Here you find 11 crystals that contain antimony with their estimated Vickers hardness, volume per atom and transverse speed of sound, each calculated with PBEsol in VASP.

```
crystal             estimated Vickers hardness (GPa)  volume per atom (Å³)  transverse speed of sound (km/s)
AlGa3SbP3 (R3m)                                  6.6                  22.2                               3.2
Al2Ga2SbAs3 (Cmm2)                               5.7                  24.3                               2.9
AlGa2SbAs2 (P3m1)                                5.4                  24.7                               2.7
Al2GaSb2P (Cm)                                   5.2                  25.8                               2.8
Al2GaSb2P (Imm2)                                 5.1                  25.9                               2.8
Al4Sb3As (Amm2)                                  4.6                  27.7                               2.7
Al2GaSb3 (I-4m2)                                 4.5                  29.1                               2.5
AlSb (wurtzite)                                  4.2                  29.3                               2.6
In3SbAsP (Cm)                                    3.9                  29.2                               2.2
Al2GaInSb4 (P3m1)                                3.8                  30.4                               2.3
AlIn2Sb2P (P3m1)                                 3.5                  29.6                               2.2
```

Of all entries, Al2GaInSb4 shows the largest volume per atom (30.4 Å³) and AlGa3SbP3 the smallest (22.2 Å³). As the volume per atom rises, the estimated Vickers hardness tends to fall. AlSb and In3SbAsP go against the tendency. The volume per atom of AlSb is larger (29.3 Å³, compared with 29.2 Å³), and still its estimated Vickers hardness is higher: 4.2 GPa compared with 3.9 GPa. The mean volume per atom is 29.7 Å³ for the 3 crystals that contain indium and 26.1 Å³ for the rest.